Calculations with UPET at the PET-OMAD-S level yielded the minimum optical phonon frequency, mean nearest-neighbour distance and maximum zone-centre phonon frequency without LO shift reported below for 19 crystals of three elements. The mean atomic mass given in the table follows from the composition alone and does not depend on the calculations.

| crystal | structure | min. optical phonon at Γ (cm⁻¹) | mean nearest-neighbour distance (Å) | max. phonon at Γ, no LO shift (cm⁻¹) | mean atomic mass (u) |
|---|---|---|---|---|---|
| SiSn3C6 | R3m | 27.8 | 1.87 | 1094.3 | 46 |
| ZnGeN2 | P3m1 | 120.3 | 1.87 | 760.1 | 42 |
| Ti3Si5C8 | P-4 | 168.0 | 1.92 | 802.2 | 24 |
| CrIn6O12 | R-3 | -167.8 | 1.98 | 676.6 | 49 |
| Hf2VN3 | P-3m1 | 107.0 | 2.16 | 576.8 | 75 |
| Ta2PC | P6_3/mmc | 89.8 | 2.29 | 638.3 | 101 |
| AlW2C | R-3m | 87.6 | 2.30 | 733.0 | 102 |
| InAgS2 | P3m1 | 26.4 | 2.45 | 331.2 | 72 |
| LiInCl4 | R-3m | -91.5 | 2.48 | 336.1 | 44 |
| CaGa2Se4 | I-4 | 72.5 | 2.48 | 259.2 | 71 |
| Ca2ZnAs2 | I4/mmm | 37.6 | 2.54 | 336.6 | 59 |
| Sn2NCl | R-3m | -45.9 | 2.61 | 197.9 | 72 |
| ZrVSi2 | Pmmm | -74.0 | 2.64 | 407.7 | 50 |
| ZrTiGe2 | Pmmn | -53.4 | 2.65 | 296.6 | 71 |
| TaPtSi2 | P4/mmm | 45.4 | 2.66 | 347.2 | 108 |
| Ti2AlMo | Heusler | 177.1 | 2.72 | 342.7 | 55 |
| Ti2NbAl5 | P4/mmm | 149.9 | 2.77 | 326.7 | 40 |
| ScTi6V | P-6m2 | 101.0 | 2.83 | 285.9 | 48 |
| CaHg2Sb2 | P-3m1 | 30.4 | 2.92 | 145.4 | 137 |

The maximum zone-centre phonon frequency without LO shift does not follow the minimum optical phonon frequency in any evident way across this set. Averaged over the 3 crystals that contain indium, the minimum optical phonon frequency is -77.6 cm⁻¹, compared with 65.1 cm⁻¹ for the others. The minimum optical phonon frequency ranges from -167.8 cm⁻¹ for CrIn6O12 to 177.1 cm⁻¹ for Ti2AlMo. Imaginary phonon frequencies are reported in the table as negative numbers. Where they occur, the structure is not dynamically stable in the form considered.